Density, elastic constant C33 and Young's modulus results for crystals of two elements

Calculations with PET-OMat-S in UPET were carried out for 11 crystals of two elements. The table lists the resulting density, elastic constant C33 and Young's modulus.

\begin{tabular}{lrrrr}
\hline
crystal & structure & density (g/cm³) & C33 (GPa) & Young's modulus (GPa) \\
\hline
SrLi4 & P6\_3/mmc & 1.40 & 21.61 & 16.27 \\
Ac3Ge & P6\_3/mmc & 8.91 & 57.09 & 20.66 \\
PbS & rock salt & 7.35 & 69.87 & 67.14 \\
SiO2 & P3\_121 & 2.50 & 95.92 & 93.74 \\
ThAs2 & P4/nmm & 8.71 & 114.12 & 97.66 \\
AgPt & NiAs type & 15.32 & 245.66 & 143.53 \\
Si11C & R3 & 2.42 & 211.78 & 154.81 \\
SnC4 & R3m & 5.86 & 287.18 & 172.53 \\
NbAl5 & R-3c & 3.85 & 223.07 & 173.75 \\
WN & wurtzite & 13.75 & 723.61 & 250.24 \\
NiIr & P-3m1 & 16.04 & 394.04 & 284.68 \\
\hline
\end{tabular}

Crystals with a higher Young's modulus generally had a higher elastic constant C33 as well. Against the tendency, Si11C shows a higher Young's modulus than AgPt (154.81 GPa vs. 143.53 GPa), while its elastic constant C33 is lower (211.78 GPa vs. 245.66 GPa). The elastic constant C33 was highest for WN (723.61 GPa) and lowest for SrLi4 (21.61 GPa).